Let me start with what is in the table: 9 sheets that contain selenium and their ionisation energy and band gap, each value from a GPAW calculation with HSE06@PBE. One thing to keep in mind is that the structures were relaxed beforehand with a different method, r2SCAN+D3(BJ).

| crystal | form | ionisation energy (eV) | band gap (eV) |
|---|---|---|---|
| Bi2Sb2Te5Se | 3 layers | 5.03 | 0.608 |
| Sb4Te5Se | 2 layers | 4.88 | 0.648 |
| MoSe2 | 5 layers | 5.11 | 1.387 |
| HfSe2 | single layer | 6.00 | 1.437 |
| SnSe2 | single layer | 6.46 | 1.460 |
| Bi2TeSe2 | parallel, Se over Se | 6.02 | 1.471 |
| Ga3InSe4 | 2 layers | 5.97 | 2.060 |
| Nb2SeS3Br4 | 3 layers | 5.79 | 2.104 |
| TeSeO6 | single layer | 10.51 | 4.449 |

There's a trend here: go to a larger band gap and the ionisation energy tends to be higher too. Not every pair fits. With 2.104 eV, Nb2SeS3Br4 has a larger band gap than SnSe2 (1.460 eV), and still its ionisation energy of 5.79 eV is lower than that of SnSe2, 6.46 eV. If we look down the ionisation energy column, TeSeO6 has the highest ionisation energy, 10.51 eV, while Sb4Te5Se has the lowest ionisation energy, 4.88 eV.